### On the maximum gap near the Fermi level and maximum atomic spin moment of point defects in crystals that contain aluminium

Calculations with mBJ in VASP gave the maximum gap near the Fermi level and maximum atomic spin moment listed here for 7 point defects in crystals that contain aluminium. All structures had first been relaxed with PBEsol.

\begin{tabular}{lrrrr}
\hline
crystal & crystal structure & defect & max. gap near the Fermi level (eV) & max. spin moment of an atom (μB) \\
\hline
LiAlO2 & R-3m & P-doped, −0.75\% biaxial strain in the (0001) plane, cell of 28 atoms & 5.262 & 0.408 \\
AlN & wurtzite & Sn-doped, cell of 48 atoms & 3.794 & 0.175 \\
ScAlN2 & Cm & Cd-doped, +1.5\% biaxial strain in the (10-10) plane, cell of 36 atoms & 3.012 & 0.288 \\
AlBN2 & Pm & B vacancy, cell of 31 atoms & 2.179 & 0.328 \\
AlCuO2 & R-3m & Cd-doped, cell of 28 atoms & 1.672 & 0.182 \\
YScAlN3 & P3m1 & Zn-doped, cell of 24 atoms & 1.292 & 0.126 \\
Al2AsP & R3m & Pb-doped, −1.2\% biaxial strain in the (0001) plane, cell of 28 atoms & 1.146 & 0.125 \\
\hline
\end{tabular}

Where the maximum atomic spin moment was larger, the maximum gap near the Fermi level was usually larger too. A counterexample was the B vacancy in AlBN2 compared with Sn-doped AlN. Its maximum atomic spin moment of 0.328 μB exceeded the 0.175 μB of Sn-doped AlN, but its maximum gap near the Fermi level of 2.179 eV was smaller than the 3.794 eV of Sn-doped AlN. The maximum gap near the Fermi level ranged from 1.146 eV for Pb-doped Al2AsP to 5.262 eV for P-doped LiAlO2.